# Poisson's ratio and shear modulus of crystals that contain molybdenum

For 12 crystals that contain molybdenum, the Poisson's ratio and shear modulus were calculated with LDA, using the unnamed code. The results are given in the following table.

| crystal | structure | Poisson's ratio | shear modulus (GPa) |
|---|---|---|---|
| Ca2WMoO8 | I-4 | 0.35 | 32.7 |
| Ti2AlMo | Heusler | 0.38 | 45.8 |
| MoPb2 | P6_222 | 0.31 | 48.5 |
| W2MoSn6 | C222 | 0.27 | 80.8 |
| WMo2Sn6 | C222 | 0.27 | 82.4 |
| AlRu2Mo | Heusler | 0.34 | 100.3 |
| MoO3 | ReO3 type | 0.28 | 120.5 |
| AlOs2Mo | Heusler | 0.32 | 124.2 |
| WMo | Cmme | 0.30 | 144.2 |
| MoSi2 | P6_222 | 0.21 | 162.7 |
| Nb2MoN3 | Cmcm | 0.27 | 203.2 |
| W3Mo5N8 | Pmm2 | 0.26 | 238.8 |

The Poisson's ratio and the shear modulus tended to move in opposite directions: where the Poisson's ratio was higher, the shear modulus was usually lower. An exception to this tendency was AlOs2Mo: its Poisson's ratio was higher than that of W2MoSn6 (0.32 against 0.27), yet its shear modulus was higher (124.2 GPa against 80.8 GPa). Among these crystals, MoSi2 had the lowest Poisson's ratio (0.21) and Ti2AlMo the highest (0.38).